This table collects r2SCAN+D3(BJ) results for the volume per atom and formation energy of 6 crystals that contain ruthenium. I performed the calculations with VASP 6.6.1. I list the mean atomic mass for reference. It follows from the chemical formula rather than from the calculations.

\begin{tabular}{lrrrr}
\hline
crystal & structure & volume per atom (Å³) & mean atomic mass (u) & formation energy (eV/atom) \\
\hline
RuO4 & C2/c & 14.5 & 33.01 & -0.710 \\
RuS2 & Pa-3 & 14.7 & 55.06 & -0.814 \\
RuS2 & CdI2 type & 16.6 & 55.06 & -0.342 \\
RuS2 & P6\_3/mmc & 17.7 & 55.06 & -0.280 \\
RuSe4 & C2/m & 21.1 & 83.39 & -0.202 \\
RuS4 & C2/c & 21.9 & 45.86 & 0.071 \\
\hline
\end{tabular}

The volume per atom ranges from 14.5 Å³ for RuO4 to 21.9 Å³ for RuS4. I observe a tendency for the volume per atom to increase along with the formation energy, with some exceptions. Compare RuO4 and RuS2 (Pa-3). The formation energy of RuO4 is higher (−0.710 eV/atom against −0.814 eV/atom), but its volume per atom is smaller (14.5 Å³ against 14.7 Å³), contrary to the tendency.